### Calculated maximum atomic spin moment and defect formation energy of antimony vacancies

Listed below are the maximum atomic spin moment and defect formation energy of 9 antimony vacancies, as calculated with r2SCAN in VASP 6.6.1.

| crystal | crystal structure | defect | max. spin moment of an atom (μB) | defect formation energy (eV) |
|---|---|---|---|---|
| K2NbSbO6 | Pmm2 | Sb vacancy, cell of 39 atoms | 0.69 | 12.5 |
| BiSbS3 | – | Sb vacancy, sheet, cell of 19 atoms | 0.16 | 3.1 |
| SbTeCl | – | Sb vacancy, sheet, cell of 35 atoms | 0.20 | 1.8 |
| PbSb2S3O3 | Cm | Sb vacancy, cell of 26 atoms | 0.30 | 4.5 |
| Y3Au3Sb4 | I-43d | Sb vacancy, cell of 39 atoms | 0.05 | 2.7 |
| BaMn2Sb2 | I4/mmm | Sb vacancy, cell of 24 atoms | 4.24 | 3.0 |
| Na3Sb | P6_3/mmc | Sb vacancy, cell of 23 atoms | 0.02 | 1.1 |
| GaIn2SbAs2 | P3m1 | Sb vacancy (next to 3 Ga and 1 In), cell of 35 atoms | 0.12 | 2.5 |
| Al2GaSb2As | Imm2 | Sb vacancy, cell of 29 atoms | 0.20 | 3.5 |

Of all entries, the Sb vacancy in K2NbSbO6 has the highest defect formation energy (12.5 eV) and the Sb vacancy in Na3Sb the lowest (1.1 eV). Across the table, a higher defect formation energy is mostly found in crystals whose maximum atomic spin moment is larger. For the Sb vacancy in SbTeCl and the Sb vacancy in Y3Au3Sb4 the tendency is reversed: maximum atomic spin moment 0.20 μB against 0.05 μB, defect formation energy 1.8 eV against 2.7 eV, so the Sb vacancy in SbTeCl has the larger maximum atomic spin moment but the lower defect formation energy. The defects are neutral, and their energies are for atoms exchanged with the pure elements.